The table below lists the band gap and surface energy of 13 films with (11-20) faces, all calculated with PBE in Quantum ESPRESSO.

| crystal | crystal structure | film | band gap (eV) | surface energy (J/m²) |
|---|---|---|---|---|
| MgBeO2(11-20) | P3m1 | 4.5 Å | 3.29 | 0.8 |
| Mg3ZnO4(11-20) | P3m1 | 8.2 Å | 2.29 | 1.2 |
| SrMgTeSe(11-20) | R3m | 6.5 Å | 1.79 | 0.5 |
| Mg2ZnCdO4(11-20) | P3m1 | 5.0 Å | 1.76 | 1.0 |
| ScAlGaN3(11-20) | P3m1 | 9.2 Å | 1.12 | 2.0 |
| AlAuO2(11-20) | P6_3/mmc | 4.4 Å | 0.87 | 1.3 |
| Al2PN(11-20) | R3m | 8.7 Å | 0.78 | 0.4 |
| GaAlN2(11-20) | R-3m | 8.9 Å | 0.38 | 2.2 |
| CuPt(11-20) | WC type | 5.5 Å | 0.00 | 1.8 |
| InAg(11-20) | P3m1 | 4.9 Å | 0.00 | 0.5 |
| Al(11-20) | hcp | 7.1 Å | 0.00 | 1.0 |
| MgSnN2(11-20) | P-6m2 | 5.6 Å | 0.00 | 1.0 |
| MoPH(11-20) | P-6m2 | 4.5 Å | 0.00 | 1.6 |

No crystal in the table exceeds the surface energy of GaAlN2(11-20), at 2.2 J/m², and none falls below that of Al2PN(11-20), at 0.4 J/m². In this table, band gap and surface energy show no clear connection.